What follows are the calculated elastic constant C33, transverse speed of sound, lattice parameter a and density of 13 crystals of space group P6_3/mmc that contain nitrogen. The method was PBEsol, and the program was VASP.

| crystal | C33 (GPa) | transverse speed of sound (km/s) | a (Å) | density (g/cm³) |
|---|---|---|---|---|
| ZnMoN2 | 477.59 | 3.749 | 2.8919 | 8.12 |
| WN2 | 1015.45 | 4.387 | 2.9054 | 12.42 |
| Ti3AlN2 | 339.34 | 5.346 | 2.9701 | 4.71 |
| Nb2AlN | 353.93 | 4.163 | 2.9796 | 6.86 |
| V2InN | 286.43 | 3.502 | 2.9916 | 7.48 |
| CaMoN2 | 500.94 | 5.119 | 3.0038 | 6.16 |
| ScTi2N | 228.40 | 3.963 | 3.0183 | 4.39 |
| Ti3InN2 | 309.59 | 4.338 | 3.0359 | 6.38 |
| Hf2AlN | 277.96 | 3.285 | 3.1621 | 10.75 |
| Zr2RuN | 387.46 | 3.202 | 3.1706 | 8.36 |
| Hf2InN | 258.13 | 2.809 | 3.2082 | 12.34 |
| Nb2SN | 313.05 | 2.252 | 3.2780 | 7.30 |
| SrCuN | 146.39 | 2.845 | 3.6406 | 6.17 |

The transverse speed of sound spans a range from 2.252 km/s for Nb2SN to 5.346 km/s for Ti3AlN2. In most cases, the crystals with the larger lattice parameter a show the lower transverse speed of sound. CaMoN2 and ZnMoN2 break the pattern. The lattice parameter a of CaMoN2, 3.0038 Å, is larger than the 2.8919 Å of ZnMoN2. Even so, its transverse speed of sound is higher: 5.119 km/s against 3.749 km/s. The tendency also breaks down for Ti3InN2 and V2InN. With 3.0359 Å, Ti3InN2 has a larger lattice parameter a than V2InN, which has 2.9916 Å. Even so, the transverse speed of sound of Ti3InN2 is higher, at 4.338 km/s versus 3.502 km/s. A similar lattice parameter a does not guarantee a similar transverse speed of sound. Ti3AlN2 and V2InN show this, with lattice parameter a values of 2.9701 Å and 2.9916 Å but transverse speed of sound values of 5.346 km/s and 3.502 km/s. On average, the transverse speed of sound is 4.549 km/s for the 3 crystals that contain titanium. For the rest, it is 3.531 km/s.